Calculations with MACE-MPA-0 in MACE 0.3.16 were carried out for 7 germanium vacancies, and the resulting defect formation energy and maximum shift of a host atom are tabulated below.

```json
[
  {"crystal": "SiGe3O8", "crystal structure": "Immm", "defect": "Ge vacancy (site 1 of 2), cell of 35 atoms", "defect formation energy (eV)": 10.35, "max. shift of a host atom (Å)": 0.124},
  {"crystal": "SiGe", "crystal structure": "zinc blende", "defect": "Ge vacancy, cell of 53 atoms", "defect formation energy (eV)": 2.58, "max. shift of a host atom (Å)": 0.243},
  {"crystal": "Pt8Si5Ge3", "crystal structure": "Pm", "defect": "Ge vacancy (next to 2 Ge and 6 Pt), cell of 31 atoms", "defect formation energy (eV)": 0.65, "max. shift of a host atom (Å)": 0.171},
  {"crystal": "Ge3N4", "crystal structure": "I-43d", "defect": "Ge vacancy, cell of 27 atoms", "defect formation energy (eV)": 7.72, "max. shift of a host atom (Å)": 0.408},
  {"crystal": "GeSnAsP", "crystal structure": "Cm", "defect": "Ge vacancy, cell of 35 atoms", "defect formation energy (eV)": 0.96, "max. shift of a host atom (Å)": 0.416},
  {"crystal": "CuIrGeS4", "crystal structure": "Imma", "defect": "Ge vacancy, cell of 27 atoms", "defect formation energy (eV)": 2.48, "max. shift of a host atom (Å)": 0.214},
  {"crystal": "RuGe", "crystal structure": "P2_13", "defect": "Ge vacancy, cell of 31 atoms", "defect formation energy (eV)": 2.47, "max. shift of a host atom (Å)": 0.130}
]
```

The defect formation energy ranges from 0.65 eV for the Ge vacancy in Pt8Si5Ge3 to 10.35 eV for the Ge vacancy in SiGe3O8. For these crystals, the maximum shift of a host atom shows no clear dependence on the defect formation energy.